Crystals that contain tantalum: calculated mean nearest-neighbour distance, formation energy and density of states near the Fermi level

Calculated values of mean nearest-neighbour distance, formation energy and density of states near the Fermi level are reported here for 11 crystals that contain tantalum. They were obtained with VASP 6.6.1 at the r2SCAN level.

| crystal | mean nearest-neighbour distance (Å) | formation energy (eV/atom) | DOS within 0.2 eV of the Fermi level (states/eV per atom) |
|---|---|---|---|
| Ta3Nb (Cmmm) | 2.861 | 0.0029 | 1.37 |
| Ta3Si (Pm-3n) | 2.628 | −0.2857 | 1.03 |
| K2TaBr6 (Fm-3m) | 2.814 | −1.5646 | 0.97 |
| TiTaC (P3m1) | 2.155 | −0.7168 | 0.88 |
| Ta3As5 (Pmmm) | 2.723 | −0.0457 | 0.51 |
| TiTaMoC3 (P3m1) | 2.187 | −0.6003 | 0.39 |
| TiTaPb2O6 (Fm-3m) | 2.167 | −2.4474 | 0.30 |
| Ta2Nb2CrN5 (P-6m2) | 2.186 | −1.1247 | 0.25 |
| NaSrTa2O6 (Cmmm) | 2.134 | −3.0657 | 0.18 |
| TaNbAs2 (Pmm2) | 2.623 | −0.7132 | 0.16 |
| Ca2TaBiO6 (P4/mmm) | 2.214 | −2.3640 | 0.10 |

The values of formation energy span the interval between −3.0657 eV/atom, for NaSrTa2O6, and 0.0029 eV/atom, for Ta3Nb. On the whole, the mean nearest-neighbour distance tends to be larger where the formation energy is higher.

A comparison of TiTaMoC3 and K2TaBr6 runs against this tendency. TiTaMoC3 has the higher formation energy of the two (−0.6003 eV/atom against −1.5646 eV/atom), while its mean nearest-neighbour distance (2.187 Å) is smaller than that of K2TaBr6 (2.814 Å). Another such case involves TiTaC and Ca2TaBiO6. Here TiTaC has the higher formation energy (−0.7168 eV/atom versus −2.3640 eV/atom), whereas its mean nearest-neighbour distance (2.155 Å) is smaller than that of Ca2TaBiO6 (2.214 Å). Averaged over the 3 crystals that contain oxygen, the formation energy is −2.6257 eV/atom. For the other crystals the average is −0.6310 eV/atom.